We calculate the mean nearest-neighbour distance and density of 13 crystals of space group P6_3/mmc with optPBE-vdW, using VASP 6.6.1, and collect the results in the table below. The column for mean atomic mass comes from the formula alone.

\begin{tabular}{lrrr}
\hline
crystal & mean atomic mass (u) & mean nearest-neighbour distance (Å) & density (g/cm³) \\
\hline
Au3Sn & 177.4 & 2.93 & 14.6 \\
Pt3Sn & 176.0 & 2.88 & 17.1 \\
WTe2 & 146.3 & 2.76 & 9.0 \\
HfTaN2 & 96.9 & 2.24 & 14.3 \\
WS2 & 82.7 & 2.43 & 7.3 \\
TiTa2AlC2 & 76.8 & 2.29 & 9.7 \\
HfNbN2 & 74.9 & 2.25 & 11.0 \\
ZrHfN2 & 74.4 & 2.26 & 10.3 \\
Ni3Sn & 73.7 & 2.58 & 9.3 \\
TiAlMo2C2 & 48.5 & 2.24 & 6.5 \\
TiNb2AlC2 & 47.4 & 2.29 & 5.9 \\
Ti2AlC & 33.7 & 2.31 & 4.0 \\
AlS & 29.5 & 2.33 & 2.2 \\
\hline
\end{tabular}

- For density, the values run between 2.2 g/cm³ for AlS and 17.1 g/cm³ for Pt3Sn.
- As a rule, where the density is higher, the mean atomic mass is higher too.
- The tendency does not hold for HfNbN2 and WTe2. With 11.0 g/cm³ against 9.0 g/cm³, HfNbN2 has the higher density, yet its mean atomic mass (74.9 u) is lower than that of WTe2 (146.3 u).
- With a volume per atom of 26.99 Å³ against 11.32 Å³, WTe2 spreads its mass over more space than HfNbN2 does. That is why it is less dense even with the heavier atoms.
- A further case is ZrHfN2, which has a higher density than WS2 (10.3 g/cm³ and 7.3 g/cm³) but a mean atomic mass that is lower than the one for WS2 (74.4 u versus 82.7 u).
- Although WS2 has the heavier atoms, it has the lower density. Its volume per atom of 18.90 Å³, against 12.05 Å³ for ZrHfN2, more than makes up for the extra mass.

Calculations of this kind do not show whether all of these crystals can be made, and some of them exist only on paper.